The ionisation energy, minimum direct gap and electron affinity of films that contain rubidium

For 8 films that contain rubidium, the ionisation energy, minimum direct gap and electron affinity were calculated with r2SCAN using VASP 6.6.1, and the results are collected in the table below.

| crystal | crystal structure | film | ionisation energy (eV) | minimum direct gap (eV) | electron affinity (eV) |
|---|---|---|---|---|---|
| RbAsF6(11-20) | R-3 | 3.8 Å | 9.691 | 6.76 | 2.944 |
| Rb2Se(110) | antifluorite | 5.7 Å | 3.240 | 2.10 | 1.193 |
| Rb2S(111) | antifluorite | 18.1 Å | 3.003 | 2.42 | 0.758 |
| CsRb2I3(001) | – | 12 Å, Rb at the surface | 5.823 | 4.38 | 1.504 |
| Rb2PtC2(11-20) | P-3m1 | 5.5 Å | 1.032 | 1.18 | 0.344 |
| Rb2PtI6(111) | Fm-3m | 19.3 Å | 5.693 | 0.79 | 4.936 |
| RbPb2AsBr2(11-20) | P-6m2 | 6.4 Å | 4.616 | 0.88 | 3.770 |
| RbAuI3(010) | C2/m | 11.8 Å | 6.151 | 1.01 | 5.145 |

As a general tendency, rather than a rule, the crystals with a higher ionisation energy are also those with a larger electron affinity. The tendency does not hold for RbAsF6(11-20) and Rb2PtI6(111). The ionisation energy is 9.691 eV for RbAsF6(11-20) and 5.693 eV for Rb2PtI6(111), but the electron affinity of RbAsF6(11-20), 2.944 eV, is smaller than the 4.936 eV of Rb2PtI6(111). The same irregularity appears for CsRb2I3(001) relative to RbPb2AsBr2(11-20). Here CsRb2I3(001) has the higher ionisation energy of the two, with 5.823 eV against 4.616 eV, and yet its electron affinity is smaller, amounting to 1.504 eV as against 3.770 eV for RbPb2AsBr2(11-20). Of the crystals in the table, RbAsF6(11-20) has the highest ionisation energy (9.691 eV) and Rb2PtC2(11-20) the lowest (1.032 eV).